### Computed transverse speed of sound, shear modulus, mean nearest-neighbour distance and bulk modulus of crystals that contain oxygen

This table covers 13 crystals that contain oxygen. The transverse speed of sound, shear modulus, mean nearest-neighbour distance and bulk modulus shown for each were calculated with SevenNet-l3i5, with SevenNet 0.13.0 as the code.

\begin{tabular}{lrrrr}
\hline
crystal & transverse speed of sound (km/s) & shear modulus (GPa) & mean nearest-neighbour distance (Å) & bulk modulus (GPa) \\
\hline
HfSi2SnO8 (P-1) & 4.260 & 119.1 & 1.83 & 207.7 \\
ZrHf3O8 (P2\_1) & 3.271 & 94.4 & 2.11 & 214.2 \\
Sr2CaSn3O9 (P4/mmm) & 3.813 & 83.8 & 2.21 & 145.3 \\
Hf2TiNbO8 (P2/m) & 3.378 & 81.5 & 2.04 & 212.7 \\
CaHf4Zn2SnO12 (Immm) & 3.112 & 76.6 & 2.12 & 174.5 \\
MgBiSbO6 (P4\_2nm) & 3.175 & 66.9 & 2.04 & 132.8 \\
BaCaNb2O6 (P4/mmm) & 3.355 & 62.1 & 2.20 & 168.0 \\
Ca3HgO4 (P4/mmm) & 3.150 & 55.0 & 2.41 & 103.9 \\
Na2TaNbO6 (R-3) & 3.117 & 54.5 & 2.09 & 129.1 \\
SrZr2SnO6 (Pmm2) & 2.880 & 44.3 & 2.14 & 100.8 \\
LaYNb2O8 (C2) & 2.694 & 40.0 & 1.99 & 110.5 \\
CuBi2O6 (P4\_2/mnm) & 1.955 & 30.2 & 2.07 & 120.7 \\
Na3LiB4O8 (P1) & 3.097 & 19.4 & 1.57 & 41.9 \\
\hline
\end{tabular}

For this set of crystals, knowing the shear modulus tells us little about the mean nearest-neighbour distance. The largest mean nearest-neighbour distance in the table belongs to Ca3HgO4 (2.41 Å), and the smallest to Na3LiB4O8 (1.57 Å).